Crystals of four elements, effective electron masses

For 9 crystals of four elements I computed the effective electron masses using EV93 as implemented in VASP. The values are collected below. I used structures relaxed with HSE06 as input for these calculations. The mean atomic mass is determined by the formula and is not a computed result.

| crystal | structure | electron mass (mₑ) | mean atomic mass (u) |
|---|---|---|---|
| Ca2SiGeO6 | Fm-3m | 0.30 | 27.7 |
| Y2CdSiO6 | R-3 | 0.50 | 41.4 |
| Mg2InCuS4 | I-42m | 0.27 | 44.4 |
| In2CdSiO6 | R-3 | 0.23 | 46.6 |
| AlGaAg2S4 | P222_1 | 0.25 | 55.1 |
| AlGaAg2S4 | I-4 | 0.25 | 55.1 |
| Lu2CdSiO6 | R-3 | 0.41 | 58.6 |
| ZnGa4As4S | R3m | 0.08 | 67.6 |
| ZnIn4As4S | R3m | 0.04 | 85.6 |

The effective electron mass ranges from 0.04 mₑ for ZnIn4As4S to 0.50 mₑ for Y2CdSiO6. As a rule, a higher mean atomic mass goes with a smaller effective electron mass in this table. An exception I find is Lu2CdSiO6, whose mean atomic mass (58.6 u) is higher than that of In2CdSiO6 (46.6 u) while its effective electron mass (0.41 mₑ) is larger than that of In2CdSiO6 (0.23 mₑ). The 5 crystals that contain sulfur have a mean effective electron mass of 0.18 mₑ, the others one of 0.36 mₑ.